For 11 crystals of space group R-3m, the formation energy, maximum zone-centre phonon frequency without LO shift, Fermi velocity and volume per atom were calculated with r2SCAN, using the unnamed plane-wave code, and are listed below.

```
crystal  formation energy (eV/atom)  max. phonon at Γ, no LO shift (cm⁻¹)  mean Fermi velocity (×10⁵ m/s)  volume per atom (Å³)
In2AsP                       -0.127                                   218                           6.828                  21.8
Al2BiP                       -0.062                                   294                           9.897                  20.7
InCuSe2                      -0.384                                   171                           4.314                  20.2
Al2AsP                       -0.322                                   334                           6.886                  17.1
InBP2                         0.477                                   404                           9.541                  15.9
Ti2AsC                       -0.965                                   560                           3.573                  13.4
AlNi                         -0.404                                   357                           6.633                  12.2
Al2PN                        -0.506                                   513                           8.283                  11.8
NiCuO2                       -0.938                                   673                           2.566                  10.3
Ti2CO                        -1.993                                   688                           4.721                  10.0
TiCrC2                       -0.424                                   748                           3.109                   9.1
```

In the table, the maximum zone-centre phonon frequency without LO shift of TiCrC2 (748 cm⁻¹) is the highest, and that of InCuSe2 (171 cm⁻¹) the lowest. Crystals with a higher maximum zone-centre phonon frequency without LO shift tend to have a smaller volume per atom. The tendency does not hold for In2AsP compared with InCuSe2. Although the maximum zone-centre phonon frequency without LO shift of In2AsP is higher, at 218 cm⁻¹ against 171 cm⁻¹, its volume per atom of 21.8 Å³ is larger than the 20.2 Å³ of InCuSe2. A mean maximum zone-centre phonon frequency without LO shift of 665 cm⁻¹ is found for the 3 crystals that contain titanium, compared with 370 cm⁻¹ for the rest.